This table holds calculated values, not measured ones: the Poisson's ratio, lattice parameter a and shear modulus of 6 crystals of space group Cmmm that contain tungsten, obtained with PBE in GPAW.

\begin{tabular}{lrrr}
\hline
crystal & Poisson's ratio & a (Å) & shear modulus (GPa) \\
\hline
HfW & 0.347 & 3.33 & 61.90 \\
TaW & 0.358 & 3.24 & 77.21 \\
NbW & 0.349 & 3.23 & 79.01 \\
WMo & 0.296 & 3.17 & 133.03 \\
ReW & 0.315 & 3.14 & 139.74 \\
VWSi2Ge2 & 0.182 & 4.61 & 141.02 \\
\hline
\end{tabular}

The Poisson's ratio ranges from 0.182 for VWSi2Ge2 to 0.358 for TaW. On the whole, the shear modulus is lower where the Poisson's ratio is higher, though not in every case. TaW and HfW go against this: with 0.358 against 0.347, TaW has the higher Poisson's ratio, while its shear modulus (77.21 GPa) is higher than that of HfW (61.90 GPa).